For 14 crystals with the cubic perovskite structure that contain ruthenium, the table gives the lattice parameters a that VASP yields at the PBE level. The formula alone fixes the mean atomic mass, so the calculations do not affect it.

```
crystal  a (Å)  mean atomic mass (u)
RuBrF3   4.176                 47.59
IrRuSi3  4.501                 75.51
PdRuS3   4.584                 60.73
PdPtRu3  4.675                120.94
RuMoGe3  4.683                 82.98
NaRuS3   4.684                 44.05
TlRuS3   4.715                 80.33
PdRuGe3  4.744                 85.08
RuBrCl3  4.780                 57.46
PtRuSe3  4.794                106.61
CsRuSi3  4.808                 63.65
RuWAs3   4.813                101.94
BeRuSe3  4.857                 69.40
KRuP3    4.917                 46.62
```

The mean atomic mass does not follow the lattice parameter a in any clear way here. RuMoGe3 and NaRuS3 have nearly the same lattice parameter a (4.683 Å and 4.684 Å) but clearly different values of the mean atomic mass (82.98 u and 44.05 u). The lattice parameter a ranges from 4.176 Å for RuBrF3 to 4.917 Å for KRuP3.